Volume per atom, bulk modulus and Young's modulus of crystals that contain copper: calculated values

I ran MACE-MPA-0 calculations in MACE 0.3.16 for 15 crystals that contain copper, and the table gives their volume per atom, bulk modulus and Young's modulus.

```
crystal	structure	volume per atom (Å³)	bulk modulus (GPa)	Young's modulus (GPa)
AlGa2Cu3O6	C2/m	11.1	142	157.2
Cu6PdRhN2	P4/mmm	11.6	150	150.8
MgCuO2	Pmn2_1	12.0	120	78.8
AlInCu2O4	P2/m	12.3	139	139.2
Ta2CuHgO6	R32	12.3	135	134.7
Cu5W	R-3c	12.6	183	143.5
TaNi3CuW	R3m	12.7	250	279.4
Al6Cu5Rh	Pmmm	13.2	133	100.8
TiAlCu2	P4/mmm	13.7	134	146.6
Co2Cu3AgSn2	Amm2	14.6	111	103.9
NaCu3O2	R-3m	14.8	71	17.9
Al8CoCu2Ru	I4/mmm	16.1	114	154.2
Cu2SnBi	P-6m2	20.6	65	56.7
Co2CuTe4	spinel	22.2	71	79.9
Ni2CuTe4	spinel	22.9	64	58.4
```

Where the bulk modulus is higher, the Young's modulus is mostly higher too. The tendency does not hold for AlInCu2O4 and Al8CoCu2Ru. With 139 GPa against 114 GPa, AlInCu2O4 has the higher bulk modulus, but its Young's modulus, 139.2 GPa, is lower than that of Al8CoCu2Ru, 154.2 GPa.